## Computed maximum atomic spin moments for a set of crystals of space group Cmmm

This table collects the maximum atomic spin moments of 11 crystals of space group Cmmm. The values come from revPBE calculations carried out in SIESTA. Prior to the calculations, each structure was relaxed using PBE. The mean atomic mass is not a computed result. It follows from the chemical formula.

| crystal | mean atomic mass (u) | max. spin moment of an atom (μB) |
|---|---|---|
| VGeO4 | 31.26 | 0.99 |
| Sr3NbRu2O9 | 46.79 | 1.02 |
| HfVO4 | 48.90 | 1.03 |
| Co3Ni2Ru5 | 79.95 | 1.11 |
| AlFe2B2 | 32.06 | 1.39 |
| Co3Rh | 69.93 | 1.84 |
| CrGeO4 | 31.44 | 2.08 |
| MnFe3Co2 | 56.72 | 2.67 |
| Fe5Co3Ni2 | 57.34 | 2.81 |
| Fe5Pt2Ru | 96.31 | 2.83 |
| Fe3Co2Pt | 80.08 | 2.93 |

The largest maximum atomic spin moment in the table belongs to Fe3Co2Pt (2.93 μB), the smallest to VGeO4 (0.99 μB). A higher mean atomic mass generally goes with a larger maximum atomic spin moment. An exception is HfVO4. With a higher mean atomic mass than CrGeO4 (48.90 u and 31.44 u), it has the smaller maximum atomic spin moment (1.03 μB and 2.08 μB). Another case concerns Co3Ni2Ru5 and MnFe3Co2. The mean atomic mass is higher for Co3Ni2Ru5 (79.95 u versus 56.72 u), and yet the maximum atomic spin moment of Co3Ni2Ru5 (1.11 μB) is smaller than that of MnFe3Co2 (2.67 μB). The mean atomic mass hardly separates Co3Ni2Ru5 (79.95 u) from Fe3Co2Pt (80.08 u). Their maximum atomic spin moments, 1.11 μB and 2.93 μB, differ distinctly.